For 12 crystals that contain antimony, the mean nearest-neighbour distance and formation energy are given in the following table. The values were obtained from calculations with r2SCAN in VASP 6.6.1.

```
crystal          structure  mean nearest-neighbour distance (Å)  formation energy (eV/atom)
LaAl2SbO6           P4/mmm                                 2.02                      -2.865
Ga2InSbAsP            Pmm2                                 2.48                      -0.318
Ca2MgSbN            P4/mmm                                 2.50                      -1.120
AlGa2Sb2As            P3m1                                 2.56                      -0.287
Ga2In4Sb3As3            C2                                 2.59                      -0.301
GaInSbAs             I-4m2                                 2.59                      -0.277
PtSb              P6_3/mmc                                 2.63                      -0.226
SiGe2Sb4            P2_1/m                                 2.67                       0.345
MgAgSb        half-Heusler                                 2.82                      -0.270
Li2AgSb              F-43m                                 2.86                      -0.525
InSb                  Immm                                 3.04                      -0.039
GaSb             CsCl type                                 3.10                       0.269
```

A larger mean nearest-neighbour distance mostly goes with a higher formation energy in this table, but not in every case. Not all crystals follow the trend, as Li2AgSb and GaInSbAs show. The mean nearest-neighbour distance is larger for Li2AgSb (2.86 Å versus 2.59 Å), but the formation energy of Li2AgSb, -0.525 eV/atom, is lower than that of GaInSbAs, -0.277 eV/atom. Another exception is seen when InSb is compared with SiGe2Sb4. Although the mean nearest-neighbour distance of InSb is larger (3.04 Å versus 2.67 Å), the formation energy of InSb is lower, with -0.039 eV/atom against 0.345 eV/atom. The lowest formation energy in this set, -2.865 eV/atom, belongs to LaAl2SbO6, and the highest formation energy, 0.345 eV/atom, belongs to SiGe2Sb4.